The work function and density of states near the Fermi level shown for these 15 films with (10-10) faces are calculated values, obtained with PBEsol in the unnamed plane-wave code.

```
crystal             crystal structure                    film  work function (eV)  DOS within 0.2 eV of the Fermi level (states/eV per atom)
Co(10-10)                         hcp                   6.4 Å                4.85                                                        0.9
Pd2Si(10-10)                    P-62m                  16.8 Å                4.81                                                        0.2
PtTe(10-10)                 NiAs type                  18.3 Å                4.70                                                        0.5
ZnGaAu(10-10)                   P-62m                   6.3 Å                4.50                                                        0.4
TiGaNi(10-10)                   P-62m                  17.4 Å                4.32                                                        0.8
TiMoN2(10-10)                       –   7 Å, N at the surface                4.31                                                        0.6
CuSn(10-10)                 NiAs type                   7.1 Å                4.28                                                        0.5
CoCuSn2(10-10)                  P-3m1                   6.9 Å                4.27                                                        0.7
ZrReSi(10-10)                   P-62m                  12.0 Å                4.07                                                        0.5
Ba2TiMnSe5S(10-10)                  –  12 Å, S at the surface                4.04                                                        0.3
Zr2HfN3(10-10)                  P-3m1                  11.1 Å                3.83                                                        0.4
HfN(10-10)                  NiAs type                  10.8 Å                3.80                                                        0.4
ZrS(10-10)                          –  12 Å, S at the surface                3.76                                                        0.5
ZrVC2(10-10)                     R-3m                   3.6 Å                3.33                                                        0.4
YMgAg(10-10)                    P-62m                  19.6 Å                3.28                                                        0.9
```

Set against each other, the densities of states near the Fermi level and work functions of these crystals scatter without a clear pattern. The largest work function in the table belongs to Co(10-10), at 4.85 eV, and the smallest work function to YMgAg(10-10), at 3.28 eV. Among the 4 crystals that contain zirconium, the mean work function is 3.75 eV, compared with 4.29 eV among the others.